I computed net spin moments per atom for 6 crystals of space group R3m with WC, using SIESTA. The results are in the table. Structural relaxation was done separately, with PBEsol. The mean atomic mass follows from the formula alone.

| crystal | net moment per atom (μB) | mean atomic mass (u) |
|---|---|---|
| CrCdSe2 | 1.000 | 80.6 |
| CoNiPd2 | 0.811 | 82.6 |
| CoNi2Cu | 0.672 | 60.0 |
| CoNi2Pd4Pt | 0.545 | 99.6 |
| CoCu2Pt2 | 0.393 | 115.2 |
| Ni2CuRu | 0.160 | 70.5 |

Of all entries, CrCdSe2 has the largest net spin moment per atom (1.000 μB) and Ni2CuRu the smallest (0.160 μB). The net spin moment per atom does not track the mean atomic mass here, as far as I can see. Crystals that contain copper (3 of them) show a mean net spin moment per atom of 0.408 μB. The others show 0.785 μB.